Point defects in crystals that contain tellurium compared by change in volume per atom and distance to the site's neighbours

Using the unnamed code, the change in volume per atom and distance to the site's neighbours of 11 point defects in crystals that contain tellurium were calculated with PBE+D3(BJ). The results are set out in the table below.

\begin{tabular}{lrrrr}
\hline
crystal & crystal structure & defect & change in volume (\%) & mean distance to neighbours (Å) \\
\hline
Ga4TeSe2S & P3m1 & I-doped, cell of 32 atoms & 3.3 & 2.8095 \\
Ta2Mo2Te3S5 & Cm & Cl-doped, cell of 24 atoms & 0.7 & 2.5216 \\
Zr2TeSe2S & P3m1 & I-doped, cell of 48 atoms & 0.4 & 2.9569 \\
NbWTe2Se2 & P3m1 & Ta-doped, cell of 24 atoms & 0.2 & 2.6730 \\
MoTe4Br & P-1 & Sb-doped, cell of 24 atoms & -1.2 & 2.8416 \\
W3MoTe4S4 & Pm & As-doped, cell of 24 atoms & -0.2 & 2.5327 \\
W2Te3Se & Pm & 6.25\% Nb & 0.1 & 2.8154 \\
Ga2TeSe & R3m & 14.3\% As, −0.5\% biaxial strain in the (0001) plane & -2.0 & 2.4657 \\
Ga2In2TeSe3 & R3m & As-doped, cell of 32 atoms & -1.1 & 2.4648 \\
Sb2Te3 & R-3m & Si-doped, cell of 35 atoms & -1.5 & 2.8935 \\
Ga3InTe2Se2 & P3m1 & 25\% Sn & 0.5 & 2.7243 \\
\hline
\end{tabular}

In this table, change in volume per atom and distance to the site's neighbours show no clear relation to each other. Looking down the column for change in volume per atom, we find the largest value for I-doped Ga4TeSe2S (3.3 %) and the smallest for Ga2TeSe with 14.3% As (−2.0 %).